The table lists the volume per atom, Young's modulus, effective electron mass and density of 8 crystals that contain fluorine, as calculated with LDA in Quantum ESPRESSO 7.5.

```
crystal,volume per atom (Å³),Young's modulus (GPa),electron mass (mₑ),density (g/cm³)
Ba2ScGaO4F2 (I4/mmm),13.05,206.64,0.489,6.2
Sr2CaF6 (P-3m1),14.29,102.67,0.518,4.3
CdF2 (fluorite),12.47,98.49,0.367,6.7
BaCd3F8 (Pm-3m),13.91,72.37,0.414,6.2
BaF2 (fluorite),18.69,72.17,0.475,5.2
Ba3CdF8 (Pm-3m),16.97,71.66,0.513,5.5
BaHF (half-Heusler),18.93,64.06,1.577,4.6
Ba2ClF3 (Pn-3m),22.28,18.49,0.480,4.6
```

Where the volume per atom is larger, the Young's modulus is, as a rule, lower. This tendency is not followed by Ba2ScGaO4F2 and CdF2. Although Ba2ScGaO4F2 has the larger volume per atom (13.05 Å³ against 12.47 Å³), its Young's modulus is higher (206.64 GPa against 98.49 GPa).